We calculated the band gap, lattice parameter a, formation energy and density of 11 crystals with the wurtzite structure with MS2, using GPAW. The results are listed below.

| crystal | band gap (eV) | a (Å) | formation energy (eV/atom) | density (g/cm³) |
|---|---|---|---|---|
| BP | 1.4 | 3.185 | -0.519 | 2.992 |
| BN | 5.7 | 2.538 | -1.277 | 3.520 |
| AlN | 4.6 | 3.112 | -1.478 | 3.253 |
| InN | 0.0 | 3.541 | 0.053 | 6.896 |
| SiGe | 0.8 | 3.911 | 0.056 | 3.911 |
| GaN | 1.8 | 3.228 | -0.444 | 5.877 |
| HgSe | 0.0 | 4.359 | -0.203 | 7.925 |
| CuBr | 0.7 | 3.985 | -0.159 | 5.262 |
| GaP | 1.8 | 3.873 | -0.402 | 4.035 |
| AlSb | 1.4 | 4.347 | -0.231 | 4.220 |
| GaSb | 0.3 | 4.306 | -0.125 | 5.586 |

Down the group, the band gap falls without a break: BN 5.7 eV, AlN 4.6 eV, GaN 1.8 eV, InN 0.0 eV. The formation energy and the band gap tend to move in opposite directions: a higher formation energy usually comes with a smaller band gap. The tendency does not hold for SiGe and HgSe. Although SiGe has a higher formation energy (0.056 eV/atom against -0.203 eV/atom), its band gap of 0.8 eV is larger than the 0.0 eV of HgSe. GaP is another exception: it has the higher formation energy (-0.402 eV/atom against -0.519 eV/atom for BP), yet its band gap is larger (1.8 eV against 1.4 eV). The 4 crystals that contain nitrogen have a mean band gap of 3.0 eV, the others a mean of 0.9 eV.